## Table of mean nearest-neighbour distances for crystals of space group P-6m2

For 9 crystals of space group P-6m2, we calculated the mean nearest-neighbour distances with PBE+D3(BJ) in Quantum ESPRESSO, and the results are listed in the table. Do not confuse the mean atomic mass with the calculated values. It is taken from the formula.

```
crystal,mean atomic mass (u),mean nearest-neighbour distance (Å)
B4PN3,14.53,1.571
InB3N4,25.41,1.703
AlB3P4,22.91,1.981
AlB2P3,23.59,2.005
ZnSnN2,53.03,2.029
AlIn5N6,57.09,2.054
GaCuSeS,61.08,2.324
BaAlGe,78.98,2.861
Sr3BiP,100.56,3.033
```

If we sort the table by mean nearest-neighbour distance, Sr3BiP comes out on top with 3.033 Å and B4PN3 at the bottom with 1.571 Å. As a rule, the crystals with a higher mean atomic mass also have a larger mean nearest-neighbour distance, though the rule is not strict. The tendency does not hold everywhere. Take InB3N4 and AlB3P4: InB3N4 has the higher mean atomic mass, 25.41 u against 22.91 u, but its mean nearest-neighbour distance of 1.703 Å is smaller than the 1.981 Å of AlB3P4.